Calculated band gaps for crystals of two elements

This brief covers 13 crystals of two elements. Their band gaps were calculated with PBEsol+D3, run in PySCF. Each structure had first been relaxed with PBEsol. The mean atomic mass is fixed by the formula and does not depend on the calculations.

```
crystal     structure  band gap (eV)  mean atomic mass (u)
AlN          wurtzite          4.126                 20.49
GeO2           rutile          1.418                 34.88
Na2Se    antifluorite          1.899                 41.65
Li2Te    antifluorite          2.707                 47.16
SnO2           P3_221          1.763                 50.24
Al2Se3             R3          0.974                 58.18
K3Sb            Fm-3m          0.895                 59.76
InN          wurtzite          0.000                 64.41
SnC          wurtzite          1.852                 65.36
SnC       zinc blende          1.123                 65.36
CdS       zinc blende          0.955                 72.23
Rb3Sb           Fm-3m          0.491                 94.54
CdTe      zinc blende          0.602                120.00
```

Of all the entries, AlN has the largest band gap, at 4.126 eV. The smallest band gap, 0.000 eV, is found for InN. The mean atomic mass and the band gap broadly run in opposite directions: crystals with a higher mean atomic mass generally have a smaller band gap. For SnC (wurtzite) and Al2Se3 the order is different: SnC (wurtzite) has the higher mean atomic mass (65.36 u versus 58.18 u), while its band gap (1.852 eV) is larger than that of Al2Se3 (0.974 eV). With mean atomic mass values of 64.41 u and 65.36 u, InN and SnC (wurtzite) are nearly matched, while their band gap values of 0.000 eV and 1.852 eV are not.